Net spin moment per atom, degree of spin polarisation near the Fermi level and density of states near the Fermi level of crystals of four elements from calculation

This table gives the net spin moment per atom, degree of spin polarisation near the Fermi level and density of states near the Fermi level of 10 crystals of four elements. Every value was computed with PBE using VASP.

```
crystal	structure	net moment per atom (μB)	degree of spin polarisation (%)	DOS within 0.2 eV of the Fermi level (states/eV per atom)
Gd2MnAlO6	R-3	1.80	99	0.4
MnFe4Ni3Pt2	P4mm	1.72	50	0.8
MnCoNiPb	F-43m	1.32	42	0.8
MnInNiSn	F-43m	0.99	18	0.5
BaCaRu2O6	Amm2	0.37	5	0.5
TaV2MoO6	R3	0.31	75	0.5
BaSrV2S6	P-6m2	0.15	81	0.7
La2MnCoSi2	P-4m2	0.14	36	0.9
NiCu2SnS4	I-42m	0.12	24	0.7
Mg2ZnCuO4	P4mm	0.10	47	0.2
```

Among all entries, La2MnCoSi2 shows the highest density of states near the Fermi level (0.9 states/eV per atom) and Mg2ZnCuO4 the lowest (0.2 states/eV per atom). Here, degree of spin polarisation near the Fermi level and density of states near the Fermi level show no consistent connection. Mean density of states near the Fermi level: 0.4 states/eV per atom for the 4 crystals that contain oxygen, 0.7 states/eV per atom for the others.